For 11 crystals of four elements, I computed the mean nearest-neighbour distance and shear modulus with MACE 0.3.16 at the MACE-MPA-0 level, and the results are collected in the following table. The mean atomic mass in the table is not a result of the calculations but follows from the chemical formula.

| crystal | mean nearest-neighbour distance (Å) | shear modulus (GPa) | mean atomic mass (u) |
|---|---|---|---|
| Ga3In2Sb2As3 (Cm) | 2.579 | 23.91 | 90.7 |
| Sr2CaPbO (P4/mmm) | 2.741 | 34.61 | 87.7 |
| FeCoIrSi (F-43m) | 2.525 | 58.88 | 83.8 |
| CoPd3Si2Ge2 (Pm) | 2.405 | 54.88 | 72.5 |
| LuGaAg2O4 (P1) | 2.073 | 40.61 | 65.6 |
| KLiTa2S6 (Cmmm) | 2.547 | 36.26 | 60.0 |
| NbAg2OsO6 (R-3) | 2.059 | 58.01 | 59.5 |
| Ga3InAsN3 (Amm2) | 2.045 | 37.02 | 55.1 |
| Cd2MoSiO7 (Cm) | 1.819 | 31.29 | 41.9 |
| Ti2NbVSi8 (C222) | 2.521 | 115.90 | 38.7 |
| Ca2CrMoO8 (I-4m2) | 1.845 | 24.39 | 29.7 |

The shear modulus does not follow the mean atomic mass in any evident way here. Of the crystals in the table, 4 contain silicon. Their mean shear modulus is 65.24 GPa, compared with 36.40 GPa for the remaining ones.